## Computed density, mean nearest-neighbour distance and minimum direct gap of crystals with the fluorite structure

Calculated here with LDA in CP2K: density, mean nearest-neighbour distance and minimum direct gap of 8 crystals with the fluorite structure, one row per crystal. The mean atomic mass is not a calculated result but follows directly from the formula.

```
crystal  density (g/cm³)  mean nearest-neighbour distance (Å)  minimum direct gap (eV)  mean atomic mass (u)
PbF2                 8.4                                 2.51                    4.345                  81.7
CdF2                 6.6                                 2.31                    3.245                  50.1
ZrO2                 6.5                                 2.18                    3.841                  41.1
CaCl2                2.6                                 2.84                    4.544                  37.0
MgCl2                2.6                                 2.71                    3.970                  31.7
TiO2                 5.0                                 2.05                    1.829                  26.6
CaF2                 3.4                                 2.32                    7.547                  26.0
SiO2                 4.3                                 1.95                    1.807                  20.0
```

Looking down the mean nearest-neighbour distance column, the values run from 1.95 Å for SiO2 to 2.84 Å for CaCl2. Set side by side, mean nearest-neighbour distance and minimum direct gap mostly move in the same direction, a larger mean nearest-neighbour distance going with a larger minimum direct gap. Compared with CaF2, MgCl2 has a larger mean nearest-neighbour distance, 2.71 Å against 2.32 Å, and nevertheless a smaller minimum direct gap, 3.970 eV against 7.547 eV. CdF2 and CaF2 have nearly the same mean nearest-neighbour distance (2.31 Å and 2.32 Å), but their minimum direct gap differs clearly: 3.245 eV against 7.547 eV.